### Band gaps for a set of crystals of two elements

The band gaps listed here for 10 crystals of two elements are calculated values (MS0, VASP). The calculations use structures relaxed previously with r2SCAN+rVV10. The mean atomic mass follows directly from each formula and is not an output of the calculations.

```
crystal  structure  mean atomic mass (u)  band gap (eV)
Ge3Sn         Imm2                 84.15           0.00
Se2C          Pbcn                 56.65           2.24
Se2C     CdI2 type                 56.65           0.00
SiGe3         Imm2                 61.49           0.57
NiO2      I4_1/amd                 30.23           0.00
SnS2          R-3m                 60.94           1.94
ZrS2          R-3m                 51.78           1.34
Ge3C          Imm2                 57.48           0.00
Se2C          Cmce                 56.65           2.04
HfS2          R-3m                 80.87           1.44
```

Here the band gap gives no clear indication of the mean atomic mass. Crystals that contain germanium (3 in the table) average 0.19 eV in band gap, while the others average 1.29 eV.